# Table of density and volume per atom for crystals that contain cobalt

This section reports density and volume per atom of 11 crystals that contain cobalt, computed with CHGNet 0.3.0 in the chgnet package. The mean atomic mass is not a calculated quantity. It follows directly from the chemical formula.

| crystal | density (g/cm³) | mean atomic mass (u) | volume per atom (Å³) |
|---|---|---|---|
| CaCdCo4O8 (F-43m) | 5.54 | 36.87 | 11.042 |
| CoCu3Pd4O8 (R-3m) | 7.33 | 50.20 | 11.372 |
| Co3Rh (P-6m2) | 9.72 | 69.93 | 11.951 |
| GaCo (CsCl type) | 8.92 | 64.33 | 11.970 |
| MnCoSn2O6 (R3) | 6.19 | 44.73 | 12.003 |
| Co2Cu4PdPt (P4mm) | 11.05 | 84.19 | 12.648 |
| CoPt (P4/mmm) | 15.75 | 127.01 | 13.391 |
| LaCo5 (P6/mmm) | 8.27 | 72.26 | 14.503 |
| TiTaCoRu (P4mm) | 10.99 | 97.20 | 14.687 |
| SrCo2As2 (I4/mmm) | 6.37 | 71.07 | 18.532 |
| CoRu5Sn6 (C2/m) | 9.05 | 106.38 | 19.514 |

A higher density mostly goes with a higher mean atomic mass in this set. A counterexample is Co3Rh against LaCo5: its density is higher (9.72 g/cm³ against 8.27 g/cm³), but its mean atomic mass of 69.93 u is lower than the 72.26 u of LaCo5. The lower density of LaCo5 compared with Co3Rh comes from the volume per atom: 14.503 Å³ for LaCo5, 11.951 Å³ for Co3Rh. This more than offsets the heavier atoms of LaCo5. One more exception is given by GaCo and SrCo2As2. Although the density of GaCo is higher (8.92 g/cm³ compared with 6.37 g/cm³), the mean atomic mass of GaCo is lower (64.33 u compared with 71.07 u). SrCo2As2 is the less dense of the two although its atoms are heavier than those of GaCo. The reason is its larger volume per atom, 18.532 Å³ against 11.970 Å³. Since density is mean atomic mass divided by volume per atom, this accounts for the difference. A similar density does not imply a similar mean atomic mass: GaCo and CoRu5Sn6 have densities of 8.92 g/cm³ and 9.05 g/cm³, but mean atomic masses of 64.33 u and 106.38 u. The highest density in the table belongs to CoPt (15.75 g/cm³), the lowest to CaCdCo4O8 (5.54 g/cm³). It is not shown here that all of these crystals are obtainable. Several may exist only on paper.